For 8 crystals that contain indium, the density of states near the Fermi level, density, mean nearest-neighbour distance and formation energy were calculated with WC using Quantum ESPRESSO 7.5. The results are tabulated below.

```
crystal,structure,DOS within 0.2 eV of the Fermi level (states/eV per atom),density (g/cm³),mean nearest-neighbour distance (Å),formation energy (eV/atom)
InN,rock salt,0.0,8.51,2.325,0.1419
In2Cu2Au,P3m1,0.3,10.51,2.588,-0.0898
In2AuPd2,P3m1,0.4,11.20,2.671,-0.4096
La3InO,Pm-3m,0.6,7.21,2.715,-1.4822
AlInPt6,P4/mmm,0.7,17.77,2.741,-0.5380
In2Au,antifluorite,0.4,10.08,2.837,-0.2526
AlInAu6,P4/mmm,0.3,15.87,2.855,-0.1667
NaIn2,P6/mmm,0.4,5.41,3.089,-0.1273
```

Crystals with a higher density of states near the Fermi level mostly had a lower formation energy. An exception appeared between AlInPt6 and La3InO. The density of states near the Fermi level was 0.7 states/eV per atom for AlInPt6 and 0.6 states/eV per atom for La3InO, but the formation energy was -0.5380 eV/atom and -1.4822 eV/atom, so the formation energy of AlInPt6 was higher. Of all entries, AlInPt6 gave the highest density of states near the Fermi level (0.7 states/eV per atom) and InN the lowest (0.0 states/eV per atom).